# Computed maximum atomic spin moment and band gap: crystals of space group R3 that contain oxygen

The table lists maximum atomic spin moment and band gap for 13 crystals of space group R3 that contain oxygen, calculated with HSE06 in the unnamed code. Before these calculations, each structure was relaxed with PBEsol.

```json
[
  {"crystal": "ScFeBi2O6", "max. spin moment of an atom (μB)": 4.0, "band gap (eV)": 3.49},
  {"crystal": "ScCrFeCoO6", "max. spin moment of an atom (μB)": 4.0, "band gap (eV)": 3.09},
  {"crystal": "TiAl2BiO6", "max. spin moment of an atom (μB)": 0.7, "band gap (eV)": 0.00},
  {"crystal": "Sc2FeCoO6", "max. spin moment of an atom (μB)": 4.0, "band gap (eV)": 3.65},
  {"crystal": "Al2FeBiO6", "max. spin moment of an atom (μB)": 4.0, "band gap (eV)": 2.67},
  {"crystal": "GaFe2BiO6", "max. spin moment of an atom (μB)": 3.9, "band gap (eV)": 0.00},
  {"crystal": "VAl2BiO6", "max. spin moment of an atom (μB)": 1.6, "band gap (eV)": 0.00},
  {"crystal": "LiMn2FeO6", "max. spin moment of an atom (μB)": 3.9, "band gap (eV)": 3.18},
  {"crystal": "Ni3TeO6", "max. spin moment of an atom (μB)": 1.7, "band gap (eV)": 2.42},
  {"crystal": "La2TiBiO6", "max. spin moment of an atom (μB)": 0.1, "band gap (eV)": 1.54},
  {"crystal": "Al2RuBiO6", "max. spin moment of an atom (μB)": 0.6, "band gap (eV)": 0.00},
  {"crystal": "Ni3SeO6", "max. spin moment of an atom (μB)": 1.7, "band gap (eV)": 1.70},
  {"crystal": "Mn2FeCuO6", "max. spin moment of an atom (μB)": 3.9, "band gap (eV)": 0.79}
]
```

Where the band gap is larger, the maximum atomic spin moment is usually larger too. Compare La2TiBiO6 and GaFe2BiO6: the band gap is larger for La2TiBiO6 (1.54 eV, against 0.00 eV), but the maximum atomic spin moment is smaller (0.1 μB, against 3.9 μB).